Listed below are the maximum zone-centre phonon frequency without LO shift and lattice parameter a of 14 crystals of space group P4/nmm that contain phosphorus, as calculated with PBEsol in the unnamed plane-wave code.

| crystal | max. phonon at Γ, no LO shift (cm⁻¹) | a (Å) |
|---|---|---|
| TaSiP | 474 | 3.3999 |
| NaHgP | 264 | 4.3353 |
| YInPt2P | 349 | 4.3722 |
| LaNiBP | 647 | 4.0313 |
| MgSnP | 353 | 3.8960 |
| ThNi2P2 | 347 | 4.0649 |
| YAlPt2P | 371 | 4.3117 |
| LiSnP | 345 | 3.7793 |
| LiFeP | 424 | 3.6451 |
| NaSnP | 239 | 5.1698 |
| LaCrPO | 453 | 3.9796 |
| Lu2BiP | 331 | 4.7859 |
| KMgP | 341 | 4.4203 |
| LaMnPO | 468 | 3.9269 |

The lattice parameter a and the maximum zone-centre phonon frequency without LO shift tend to move in opposite directions: where the lattice parameter a is larger, the maximum zone-centre phonon frequency without LO shift is usually lower. LaNiBP and LiSnP go against this tendency. With a lattice parameter a of 4.0313 Å, LaNiBP is above LiSnP (3.7793 Å), while the maximum zone-centre phonon frequency without LO shift of LaNiBP, 647 cm⁻¹, is higher than that of LiSnP, 345 cm⁻¹. Looking at the maximum zone-centre phonon frequency without LO shift column, the values range from 239 cm⁻¹ for NaSnP up to 647 cm⁻¹ for LaNiBP.